Results for crystals of space group I4/mmm: formation energy and maximum atomic spin moment

This table holds calculated values of formation energy and maximum atomic spin moment for 9 crystals of space group I4/mmm. The calculations used PBEsol and were run in VASP 6.6.1. The mean atomic mass is not a result of the calculations. It follows directly from the formula.

| crystal | formation energy (eV/atom) | max. spin moment of an atom (μB) | mean atomic mass (u) |
|---|---|---|---|
| Ru2Ge3 | −0.0960 | 0.41 | 84.01 |
| CoCu2Ag | 0.2966 | 1.45 | 73.47 |
| LuFe2B2C | −0.4016 | 1.61 | 53.38 |
| K2NiO2 | −1.1652 | 1.20 | 33.78 |
| VO2 | −2.3726 | 0.96 | 27.65 |
| Co3Pd2 | 0.0660 | 1.87 | 77.93 |
| Co2Ir2Ru | 0.0296 | 1.52 | 120.68 |
| AlInCoNi | −0.2556 | 0.61 | 64.86 |
| Ba2MnIn2O6 | −1.9055 | 3.59 | 59.57 |

The formation energy and the mean atomic mass tend to move together. Where the formation energy is higher, the mean atomic mass is mostly higher too. An exception appears between CoCu2Ag (formation energy 0.2966 eV/atom, mean atomic mass 73.47 u) and Ru2Ge3 (formation energy −0.0960 eV/atom, mean atomic mass 84.01 u). The formation energy is higher for CoCu2Ag, but its mean atomic mass is lower. No crystal in the table exceeds the formation energy of CoCu2Ag, and none falls below that of VO2. Averaged over the 3 crystals that contain oxygen, the formation energy is −1.8144 eV/atom. The remaining crystals average −0.0602 eV/atom.